The minimum direct gaps of crystals that contain potassium

Calculated with LDA in GPAW, the minimum direct gaps of 9 crystals that contain potassium are set out below. The geometries were taken from an earlier relaxation with r2SCAN. The mean atomic mass is not a calculated result but follows from the formula.

| crystal | mean atomic mass (u) | minimum direct gap (eV) |
|---|---|---|
| K3P (P6_3/mmc) | 37.07 | 0.24 |
| K5LiSe3 (P-62m) | 48.82 | 1.22 |
| K2PtBr4 (P4/mmm) | 84.70 | 1.29 |
| KAuC2N2 (R-3) | 48.02 | 2.42 |
| K4ZnHgCl8 (Pm) | 50.43 | 2.94 |
| KBaNbSnO6 (F-43m) | 48.40 | 3.15 |
| K2CO3 (P6_3/mmc) | 23.03 | 3.19 |
| K2IBr (P4/mmm) | 71.25 | 3.65 |
| K2CO3 (C2/c) | 23.03 | 3.71 |

No clear pattern links the minimum direct gap to the mean atomic mass in these data. The largest minimum direct gap in the table belongs to K2CO3 (C2/c), at 3.71 eV, and the smallest to K3P, at 0.24 eV.